**A data brief on films with (11-20) faces: ionisation energy, band gap and electron affinity**

This brief collects calculated values of ionisation energy, band gap and electron affinity for 8 films with (11-20) faces. All calculations were done with WC in GPAW. These calculations start from structures that had already been relaxed with r2SCAN.

| crystal | crystal structure | film | ionisation energy (eV) | band gap (eV) | electron affinity (eV) |
|---|---|---|---|---|---|
| ZnCdSe2(11-20) | R3m | 4.1 Å | 5.82 | 2.32 | 3.50 |
| B3AsP2(11-20) | P3m1 | 6.5 Å | 5.46 | 0.60 | 4.86 |
| Ga2PN(11-20) | P3m1 | 5.3 Å | 5.43 | 1.01 | 4.42 |
| InAlSb2(11-20) | P3m1 | 4.5 Å | 5.23 | 1.47 | 3.76 |
| YTlS2(11-20) | R-3m | 7.9 Å | 4.80 | 1.84 | 2.96 |
| CaBe2As2(11-20) | P-3m1 | 5.8 Å | 4.21 | 1.10 | 3.11 |
| HfSiC2(11-20) | P3m1 | 8.4 Å | 3.86 | 1.22 | 2.64 |
| Ba2TlPCl2(11-20) | P-6m2 | 4.4 Å | 3.00 | 0.48 | 2.52 |

Of all entries, Ba2TlPCl2(11-20) shows the smallest electron affinity, 2.52 eV, while B3AsP2(11-20) shows the largest, 4.86 eV. In most cases, a crystal whose ionisation energy is higher also has a larger electron affinity. For ZnCdSe2(11-20) and Ga2PN(11-20), the relation is reversed. The ionisation energy of ZnCdSe2(11-20) is higher (5.82 eV against 5.43 eV), but its electron affinity is smaller (3.50 eV against 4.42 eV). The 3 crystals that contain phosphorus have a mean electron affinity of 3.93 eV, while the others have a mean of 3.19 eV.